## Calculated density of states near the Fermi level and formation energy for crystals of space group R3m

The numbers in this table are calculated, not measured: density of states near the Fermi level and formation energy for 11 crystals of space group R3m, from r2SCAN runs in the unnamed plane-wave code. One caveat: calculations of this type can't tell whether all of these crystals can be made, and some are only on paper.

| crystal | DOS within 0.2 eV of the Fermi level (states/eV per atom) | formation energy (eV/atom) |
|---|---|---|
| In2B3As2P3 | 0.2 | 0.0127 |
| ZrNbSiN | 0.2 | -0.8955 |
| Sr2AgPt | 0.6 | -0.4874 |
| SiC | 0.1 | -0.3552 |
| AgInTe2 | 0.1 | -0.3115 |
| InBSbN | 0.1 | 0.0421 |
| HgGeSnO | 0.1 | -0.2006 |
| TiWGe | 0.9 | 0.1835 |
| NbSiC2 | 0.4 | 0.0239 |
| Ni4PdPt2 | 0.7 | 0.0129 |
| VWPC | 0.5 | -0.3441 |

The formation energy of TiWGe is highest in the table at 0.1835 eV/atom, while that of ZrNbSiN is lowest at -0.8955 eV/atom. There is no obvious pattern linking density of states near the Fermi level to formation energy among these crystals. The 3 crystals that contain silicon have a mean formation energy of -0.4089 eV/atom. For the others the mean is -0.1366 eV/atom. In2B3As2P3 and Ni4PdPt2 have nearly the same formation energy (0.0127 eV/atom and 0.0129 eV/atom) but clearly different densities of states near the Fermi level: 0.2 states/eV per atom and 0.7 states/eV per atom.